**Minimum direct gap and effective hole mass of crystals of space group Pm**

Here we consider 7 crystals of space group Pm and report their minimum direct gap and effective hole mass, which were calculated at the GLLB-SC level with GPAW 26.7.0. The structures used here had previously been relaxed with r2SCAN. Unlike the other columns, the mean atomic mass is fixed by the formula and needs no calculation.

```
crystal     minimum direct gap (eV)  hole mass (mₑ)  mean atomic mass (u)
ZrWO5                          2.43           2.210                  50.7
Si5Ge6Sn                       0.61           0.145                  57.9
MgZnCd2Te4                     1.80           0.282                 103.1
AlGa2In3P6                     2.08           0.279                  58.1
HfTi2SiO8                      3.76           2.024                  35.9
Si11Ge5                        0.94           0.182                  42.0
Ta3VO10                        2.97           3.593                  53.8
```

Among these crystals, HfTi2SiO8 has the largest minimum direct gap, at 3.76 eV, while Si5Ge6Sn has the smallest, at 0.61 eV. In most cases, a crystal with a larger effective hole mass than another also has a larger minimum direct gap.

Among the departures from this tendency is ZrWO5. Its effective hole mass of 2.210 mₑ exceeds the 2.024 mₑ of HfTi2SiO8, whereas its minimum direct gap (2.43 eV) is smaller than the 3.76 eV found for HfTi2SiO8. The 3 crystals that contain oxygen have a mean minimum direct gap of 3.05 eV, compared with 1.36 eV for the rest.